## Table of minimum direct gaps for crystals that contain magnesium

The following 13 crystals that contain magnesium were calculated with PBE+U in SIESTA, and the table gives their minimum direct gaps. All calculations used geometries relaxed beforehand with PBEsol. The column of mean atomic mass is included for reference and is determined by composition alone.

```
crystal    structure  minimum direct gap (eV)  mean atomic mass (u)
Mg2SiO4        P-3m1                     4.76                  20.1
Mg2TiO4        P-3m1                     4.48                  22.9
MgTiO3        I4/mcm                     2.79                  24.0
Mg2GeO4        P-3m1                     3.49                  26.5
Mg4SiSnO8      F-43m                     3.25                  26.6
Mg4TiSnO8      F-43m                     3.05                  28.0
MgMn2O4         Fddd                     1.78                  28.3
Mg4ZrSnO8      F-43m                     2.69                  31.1
MgZnCo4O8      F-43m                     1.94                  32.4
Mg2SnO4        P-3m1                     2.16                  33.0
MgZnRh4O8      F-43m                     0.90                  45.0
MgHfO3        I4/mcm                     2.08                  50.2
MgZnIr4O8      F-43m                     0.83                  70.5
```

At the upper end of the minimum direct gap range is Mg2SiO4 with 4.76 eV. At the lower end is MgZnIr4O8 with 0.83 eV. Crystals with a larger minimum direct gap tend to have a lower mean atomic mass, though not in every case. The tendency does not hold for Mg2SnO4 compared with MgMn2O4. With a larger minimum direct gap (2.16 eV, against 1.78 eV for MgMn2O4), Mg2SnO4 has a higher mean atomic mass, 33.0 u against 28.3 u. Going down the group with the other elements unchanged (Mg2SiO4 4.76 eV, Mg2GeO4 3.49 eV, Mg2SnO4 2.16 eV), the minimum direct gap decreases at each step. Splitting the table by whether the crystals contain zinc gives mean minimum direct gaps of 1.22 eV for those 3 crystals and 3.05 eV for the others.